Point defects in crystals that contain tungsten, with computed maximum shift of a host atom, defect formation energy and outward shift of the neighbours

For 14 point defects in crystals that contain tungsten, the maximum shift of a host atom, defect formation energy and outward shift of the neighbours were calculated with MACE-MPA-0, using MACE, and the results are collected in the following table.

| crystal | crystal structure | defect | max. shift of a host atom (Å) | defect formation energy (eV) | mean outward shift of neighbours (Å) |
|---|---|---|---|---|---|
| Ta2NbWC4 | P3m1 | Ta vacancy (site 1 of 2), cell of 31 atoms | 0.4 | 3.83 | 0.07 |
| Ta2WC3 | Cmcm | W vacancy, cell of 23 atoms | 0.1 | 1.77 | 0.05 |
| TaWN2 | Imm2 | W vacancy, cell of 31 atoms | 0.1 | -0.15 | 0.04 |
| WSiC2 | P6_3mc | C vacancy (next to 1 Si and 3 W), cell of 31 atoms | 0.6 | 0.24 | 0.03 |
| Ti7WC4 | R3m | C vacancy (next to 5 Ti and 1 W), cell of 23 atoms | 0.1 | 2.48 | 0.03 |
| W2MoS6 | – | S-on-Mo antisite, sheet, cell of 36 atoms | 0.1 | 5.00 | 0.03 |
| Ru6WMo | P-6m2 | W-on-Ru antisite (site 2 of 2), cell of 24 atoms | 0.1 | 0.55 | 0.02 |
| WMoN2 | P3m1 | Mo vacancy (site 1 of 2), −2% biaxial strain in the (0001) plane, cell of 31 atoms | 0.1 | 0.84 | 0.02 |
| Ta2WMoC4 | Amm2 | C vacancy (next to 2 Mo, 3 Ta and 1 W), cell of 23 atoms | 0.1 | 1.36 | 0.01 |
| WSiGe | I4mm | W-on-Ge antisite, cell of 27 atoms | 0.1 | 1.46 | 0.00 |
| Re3WB8 | Imm2 | Re vacancy (site 1 of 2), cell of 23 atoms | 0.0 | 4.33 | 0.00 |
| W2MoSi6 | Fmmm | Si vacancy (next to 1 Mo, 5 Si and 4 W), cell of 26 atoms | 0.1 | 1.97 | -0.01 |
| Hf3W3C5 | Cm | W-on-Hf antisite (site 2 of 2), cell of 33 atoms | 0.0 | 2.23 | -0.03 |
| Ti2NbCo8W | Pmm2 | Ti vacancy (next to 12 Co, 2 Ti and 2 W), cell of 23 atoms | 0.3 | 3.47 | -0.04 |

If the crystals are sorted by maximum shift of a host atom, the values of defect formation energy show no recognisable trend. Of the crystals listed, the S-on-Mo antisite in W2MoS6 has the highest defect formation energy (5.00 eV), while the W vacancy in TaWN2 has the lowest defect formation energy (-0.15 eV).

The defects considered carry no charge, and the atoms added or removed are exchanged with the pure elements.